### Volume per atom and density computed for elemental crystals

Calculations with PBE in ABINIT 10.8.3 were carried out for 9 elemental crystals, and the resulting volume per atom and density are tabulated below.

```
crystal  structure  volume per atom (Å³)  density (g/cm³)
Ni             bcc                 11.04              8.8
Ir             fcc                 14.48             22.0
Ti          P6/mmm                 17.15              4.6
Ti             bcc                 17.26              4.6
Ag             fcc                 17.87             10.0
Ag        P6_3/mmc                 17.88             10.0
Ga            Cmce                 20.33              5.7
In             fcc                 27.47              6.9
Te           Pm-3m                 32.70              6.5
```

No systematic connection between the density and the volume per atom can be made out from the values listed. The relation used is density = mean atomic mass / volume per atom. If the mass is expressed in u and the volume in Å³, a factor of 1.6605 converts the result to g/cm³. Te has the largest volume per atom of the table, 32.70 Å³, and Ni the smallest, 11.04 Å³.